# The Young's modulus, elastic constant C44, minimum optical phonon frequency and density of crystals of the Cu3Au type

This table contains the Young's modulus, elastic constant C44, minimum optical phonon frequency and density of 8 crystals of the Cu3Au type. All values were obtained from calculations with EAM in LAMMPS.

```
crystal  Young's modulus (GPa)  C44 (GPa)  min. optical phonon at Γ (cm⁻¹)  density (g/cm³)
Ti3Ag                       84       51.3                           142.66              5.8
FeCo3                      137       97.7                           201.59              8.6
Co3Pd                      158       90.8                           163.44              9.6
TaCo3                      218      115.2                           157.67             12.0
Fe3Pt                      100       84.2                           144.59             12.6
Ag3Au                       93       52.2                            98.64             12.9
AlPt3                      169       75.1                            93.15             16.9
FeAu3                      129       65.7                            89.14             17.3
```

As a general tendency, rather than a rule, the crystals with a higher minimum optical phonon frequency are those with a lower density. Compared with Ti3Ag, Co3Pd has the higher minimum optical phonon frequency (163.44 cm⁻¹ against 142.66 cm⁻¹) and nevertheless the higher density (9.6 g/cm³ against 5.8 g/cm³), contrary to the tendency. In minimum optical phonon frequency, Ti3Ag and Fe3Pt are almost equal, at 142.66 cm⁻¹ and 144.59 cm⁻¹. In density, by contrast, they differ distinctly, at 5.8 g/cm³ and 12.6 g/cm³.